## Mean nearest-neighbour distance and surface energy for a set of films that contain zinc

Given: the mean nearest-neighbour distance and surface energy of 18 films that contain zinc, as calculated with PET-MAD-S 1.6 in UPET 0.3.1.

```
crystal           crystal structure    film  mean nearest-neighbour distance (Å)  surface energy (J/m²)
MgZn3O4(010)                     Cm   8.1 Å                               1.9149                   1.26
LaZn(110)                 CsCl type   5.3 Å                               3.0939                   0.85
CaHfZnIr(110)                 F-43m   4.7 Å                               2.6731                   0.77
BaZn2P2(101)                 I4/mmm  11.4 Å                               2.5795                   0.74
BaZnPdSb2(110)               P4/nmm   7.1 Å                               2.8443                   0.64
BaZnF4(110)                  Cmc2_1   4.0 Å                               2.0463                   0.56
Zn2BeS3(11-20)                 P3m1   5.5 Å                               2.1581                   0.55
MgZn3S4(11-20)                 P3m1   7.7 Å                               2.2897                   0.51
ZnAlInS4(11-20)                 R3m   5.9 Å                               2.3151                   0.50
ZnBeSe2(110)                  I-42d   7.8 Å                               2.2427                   0.48
Mg2Zn3Te5(100)                 Imm2   6.6 Å                               2.6331                   0.38
Zn4TeSe2S(11-20)               P3m1   6.1 Å                               2.3799                   0.36
CdZnS2(11-20)                  P3m1   3.9 Å                               2.3046                   0.36
Zn4CdSe5(100)                 I-4m2   4.1 Å                               2.3920                   0.35
ZnHgS2(11-20)                  P3m1   5.9 Å                               2.3265                   0.31
ZnCd3Se4(11-20)                P3m1  10.5 Å                               2.5404                   0.30
Zn2AsI(11-20)                  P3m1   4.2 Å                               2.4194                   0.24
ZnCl2(100)                   Pna2_1   6.4 Å                               2.2476                   0.16
```

LaZn(110) has the largest mean nearest-neighbour distance in the table, 3.0939 Å. MgZn3O4(010) has the smallest mean nearest-neighbour distance, 1.9149 Å. In this table, surface energy and mean nearest-neighbour distance show no clear relation.